### Calculated minimum direct gap, lattice parameter a and elastic constant C33 for crystals of space group I-4m2 that contain arsenic

The minimum direct gap, lattice parameter a and elastic constant C33 of 13 crystals of space group I-4m2 that contain arsenic were calculated with PBE in VASP and are gathered in the table that follows. The mean atomic mass in the table is not a calculated result but follows directly from the chemical formula.

```
crystal,minimum direct gap (eV),a (Å),C33 (GPa),mean atomic mass (u)
Al3AsP2,1.88,3.948,117.3,36
Ga3AsP2,1.05,3.951,115.6,58
Al3As2P,1.84,4.001,110.1,44
AlGa2As2P,1.07,4.005,109.3,58
Al2GaAs2P,1.30,4.005,107.7,51
Ga3As2P,0.58,4.009,107.1,65
Al3SbAs2,1.07,4.175,91.6,59
Al2GaSbAs2,0.74,4.179,91.2,66
Al2Ga3Sb2As3,0.18,4.204,87.5,73
AlIn2As2P,0.45,4.209,85.9,73
In5AsP4,0.21,4.249,83.2,77
Al3Sb2As,0.88,4.300,82.1,67
RbMg2AsS,0.95,4.658,71.0,48
```

At 117.3 GPa, the elastic constant C33 of Al3AsP2 is the highest listed, whereas that of RbMg2AsS, at 71.0 GPa, is the lowest. On the whole, the lattice parameter a runs against the elastic constant C33. Where the elastic constant C33 is higher, the lattice parameter a is usually smaller. Separating out the 8 crystals that contain phosphorus gives a mean elastic constant C33 of 104.5 GPa for that group and 84.7 GPa for the remainder.

These results say nothing about whether each crystal can be made, and some of the structures exist only on paper.